The table below lists the calculated distance to the site's neighbours, change in volume per atom and maximum gap near the Fermi level of 6 point defects in crystals that contain silicon. All values were obtained with PBEsol in GPAW.

| crystal | crystal structure | defect | mean distance to neighbours (Å) | change in volume (%) | max. gap near the Fermi level (eV) |
|---|---|---|---|---|---|
| Sr2Ca2SiGe | Pmn2_1 | Sc-doped, cell of 24 atoms | 2.830 | −1.79 | 0.37 |
| SiC | P6_3mc | 25% B | 1.910 | −5.28 | 0.43 |
| SiGeO4 | Cmmm | 12.5% N, +1% biaxial strain in the (001) plane | 1.877 | 1.04 | 1.28 |
| SiGe3O8 | Cmmm | Sb-doped, cell of 24 atoms | 2.031 | 5.46 | 1.24 |
| Si3N4 | P31c | Ce-doped, cell of 28 atoms | 2.163 | 4.84 | 1.46 |
| SiO2 | I-4m2 | 10% Bi | 2.099 | 1.44 | 4.17 |

The values of the distance to the site's neighbours span from 1.877 Å, found for SiGeO4 with 12.5% N, to 2.830 Å, found for Sc-doped Sr2Ca2SiGe. The change in volume per atom does not follow the distance to the site's neighbours in any evident way across this set. The 3 crystals that contain oxygen have a mean distance to the site's neighbours of 2.002 Å, while the others average 2.301 Å.